The table below collects the density and volume per atom for 7 crystals of space group P-6m2 that contain sulfur, computed with r2SCAN+SOC in the unnamed plane-wave code. Keep in mind that the mean atomic mass is not an output of the calculations, because the formula fixes it.

```
crystal  density (g/cm³)  volume per atom (Å³)  mean atomic mass (u)
InBiS2               5.6                 28.76                    97
ScTaS2               6.0                 19.97                    73
HgPb5S6              6.4                 31.13                   119
Fe2SeS               7.0                 13.25                    56
TaInS2               7.2                 20.88                    90
TaSbS2               7.3                 20.90                    92
LuTaS2               8.4                 20.86                   105
```

If we look down the volume per atom column, HgPb5S6 has the largest volume per atom, 31.13 Å³, while Fe2SeS has the smallest volume per atom, 13.25 Å³. There's a trend here: go to a higher mean atomic mass and the volume per atom tends to be larger too. Take LuTaS2 and TaSbS2, though. The mean atomic mass of LuTaS2 is higher, 105 u to 92 u, but its volume per atom, at 20.86 Å³, is smaller than the 20.90 Å³ of TaSbS2.